## Crystals of space group P3m1 compared by density, Poisson's ratio and minimum optical phonon frequency

Using UPET with PET-OMat-S, we obtained the density, Poisson's ratio and minimum optical phonon frequency of 14 crystals of space group P3m1, listed in the table below.

```
crystal,density (g/cm³),Poisson's ratio,min. optical phonon at Γ (cm⁻¹)
MnCrSbP,6.557,0.219,154
Y3Sc2InN6,5.755,0.237,69
Zr2HfCN2,9.022,0.241,112
Ta2NbCN2,12.235,0.245,109
Al4AsP3,2.661,0.259,68
ZrHfTi4N6,7.248,0.259,84
MnCoRu2,10.689,0.259,137
In6SbP5,4.777,0.284,27
InAlN2,5.321,0.287,148
W4Mo3N7,12.925,0.335,38
Hg3SeS2,7.301,0.339,23
YInN2,5.604,0.343,101
NiPtGe,12.417,0.384,71
In2CoNi2,8.408,0.389,60
```

The density is highest for W4Mo3N7 at 12.925 g/cm³ and lowest for Al4AsP3 at 2.661 g/cm³. Knowing the Poisson's ratio of a crystal here says little about its density. For W4Mo3N7 the Poisson's ratio is 0.335 and the density 12.925 g/cm³. For Hg3SeS2 the values are 0.339 and 7.301 g/cm³, close in the first and clearly different in the second. Crystals that contain phosphorus (3 in the table) reach a mean density of 4.665 g/cm³, compared with 8.811 g/cm³ for the rest.